# Surface energy, density of states near the Fermi level and work function for a set of films with (10-10) faces that contain carbon

Below are surface energy, density of states near the Fermi level and work function of 18 films with (10-10) faces that contain carbon, calculated with PBEsol using Quantum ESPRESSO 7.5.

| crystal | crystal structure | film | surface energy (J/m²) | DOS within 0.2 eV of the Fermi level (states/eV per atom) | work function (eV) |
|---|---|---|---|---|---|
| Zr2HfCN2(10-10) | P-3m1 | 11.2 Å | 3.0 | 0.325 | 3.595 |
| TiNbAlC(10-10) | P-3m1 | 10.6 Å | 3.0 | 0.641 | 3.897 |
| V2C(10-10) | CdI2 type | 9.9 Å | 3.6 | 0.848 | 3.303 |
| TaSiC2(10-10) | P6_3mc | 13.9 Å | 1.7 | 0.249 | 4.800 |
| ZrVC2(10-10) | R-3m | 5.4 Å | 3.3 | 0.532 | 3.883 |
| Hf2HC(10-10) | R-3m | 5.7 Å | 3.0 | 0.554 | 3.938 |
| NbSiC2(10-10) | P6_3mc | 13.9 Å | 1.6 | 0.278 | 4.753 |
| CsC8(10-10) | P6/mmm | 4.3 Å | 2.1 | 0.205 | 4.198 |
| Nb2C(10-10) | CdI2 type | 8.1 Å | 3.4 | 0.879 | 3.376 |
| TiTaC2(10-10) | R-3m | 4.5 Å | 4.5 | 0.714 | 4.360 |
| ZrHf2CN2(10-10) | P-3m1 | 8.4 Å | 3.1 | 0.316 | 3.851 |
| Si2C(10-10) | P-3m1 | 11.1 Å | 1.3 | 0.217 | 4.815 |
| Sc2CO(10-10) | R-3m | 4.6 Å | 2.7 | 0.463 | 3.811 |
| Ni3C(10-10) | R-3c | 3.9 Å | 2.6 | 1.081 | 4.951 |
| Nb6C5N(10-10) | P-31m | 4.6 Å | 3.6 | 0.927 | 4.182 |
| Ta2NbC3(10-10) | P-3m1 | 8.2 Å | 3.6 | 0.370 | 4.278 |
| Zr3C2N(10-10) | P6_322 | 4.9 Å | 3.0 | 0.588 | 3.231 |
| Ga2InTl3C3(10-10) | P-62m | 16.0 Å | 1.0 | 0.207 | 3.765 |

Ni3C(10-10) and CsC8(10-10) mark the two ends of the range in density of states near the Fermi level, with 1.081 states/eV per atom and 0.205 states/eV per atom. Crystals with a higher surface energy mostly have a higher density of states near the Fermi level as well. Compare Ta2NbC3(10-10) with Ni3C(10-10). Ta2NbC3(10-10) has the higher surface energy, 3.6 J/m² against 2.6 J/m², and still its density of states near the Fermi level of 0.370 states/eV per atom is lower than the 1.081 states/eV per atom of Ni3C(10-10).